We consider 9 crystals of three elements. Their band gaps were computed in VASP 6.6.1 at the LDA level and are listed below. A prior relaxation with PBEsol provided the crystal structures. The mean atomic mass depends only on the formula. It is therefore not an outcome of the calculations.

| crystal | structure | mean atomic mass (u) | band gap (eV) |
|---|---|---|---|
| CaBeO4 | P2_1/c | 19 | 2.187 |
| SiGeO4 | P-42_1m | 27 | 2.836 |
| Y3AlN4 | R-3m | 44 | 0.254 |
| WMoO6 | P4cc | 47 | 0.719 |
| ScTaO4 | P2_1 | 48 | 3.083 |
| KInSe2 | I-42d | 78 | 1.212 |
| BaPBr | Cc | 83 | 0.238 |
| WSiGe | Ibam | 95 | 0.000 |
| In4CuAu3 | P2/m | 139 | 0.000 |

On the whole, the mean atomic mass is lower where the band gap is larger. This is a tendency, not a law. ScTaO4 is an exception. Its band gap is larger than that of CaBeO4 (3.083 eV against 2.187 eV). Yet its mean atomic mass, 48 u, is higher than that of CaBeO4, 19 u. Of the crystals listed, 4 contain oxygen. Their mean band gap is 2.206 eV. The mean for the remainder is 0.341 eV.

Band gaps calculated with LDA are usually smaller than measured ones.